Band gaps of crystals that contain oxygen

Listed below are the band gaps of 15 crystals that contain oxygen. The values were calculated with VASP at the r2SCAN+rVV10 level. Structural relaxation was performed separately, using PBEsol, before the properties were computed. Unlike the other quantities, the mean atomic mass is fixed by the chemical formula and requires no calculation.

| crystal | structure | mean atomic mass (u) | band gap (eV) |
|---|---|---|---|
| LuYBi2O6 | P3m1 | 77.78 | 2.559 |
| HgGeO3 | C2/m | 64.24 | 0.217 |
| Cs2TaNbO6 | P4/mmm | 63.57 | 1.723 |
| LaYNb2O8 | C2 | 45.13 | 4.012 |
| Ta2O5 | Cmmm | 63.13 | 2.627 |
| HfTi2GeO8 | Pmmm | 39.57 | 1.763 |
| SnSiO4 | I4_1md | 35.13 | 3.189 |
| Li2ZnO2 | P-3m1 | 22.25 | 3.772 |
| KLiNb2O6 | R3 | 32.78 | 3.117 |
| Sc2ZrPbO6 | P4/mmm | 48.43 | 1.236 |
| HfNbPb2O6 | P4/mmm | 78.18 | 0.000 |
| VPb2BiO6 | P4/mmm | 77.03 | 0.000 |
| TaAlPb2O6 | P4/mmm | 71.83 | 1.840 |
| BPO4 | P1 | 17.63 | 6.127 |
| CaSc2ZrO6 | P4/mmm | 31.72 | 1.746 |

Crystals with a higher mean atomic mass tend to show a smaller band gap. This tendency is not followed by LuYBi2O6 and Sc2ZrPbO6. Although the mean atomic mass of LuYBi2O6 is higher (77.78 u against 48.43 u), its band gap of 2.559 eV is larger than the 1.236 eV of Sc2ZrPbO6.